### Density of states near the Fermi level and distance to the site's neighbours of potassium-doped crystals

The data set covers 8 potassium-doped crystals. For each of them the table gives the density of states near the Fermi level and distance to the site's neighbours, calculated with PBE in VASP 6.6.1.

| crystal | crystal structure | defect | DOS within 0.4 eV of the Fermi level (states/eV per atom) | mean distance to neighbours (Å) |
|---|---|---|---|---|
| CsOs2O6 | Fd-3m | K-doped, cell of 36 atoms | 0.605 | 3.1398 |
| Cs2BaHfS4 | P-3m1 | K-doped, cell of 32 atoms | 0.809 | 3.1421 |
| SrAl2Si2 | P-3m1 | K-doped, cell of 30 atoms | 0.169 | 3.2460 |
| BaCaAl8 | Cmmm | K-doped, cell of 40 atoms | 0.285 | 3.4930 |
| BaPtP | P2_13 | K-doped, cell of 24 atoms | 0.396 | 3.6892 |
| BaZn2 | Imma | K-doped, cell of 24 atoms | 0.664 | 3.8828 |
| Rb4Au7Sn2 | R-3m | K-doped, cell of 26 atoms | 0.265 | 3.9190 |
| Rb | bcc | K-doped, cell of 32 atoms | 0.888 | 4.8463 |

I could not find a clear link between the density of states near the Fermi level and the distance to the site's neighbours in these data. The distance to the site's neighbours is largest for K-doped Rb, at 4.8463 Å, and smallest for K-doped CsOs2O6, at 3.1398 Å.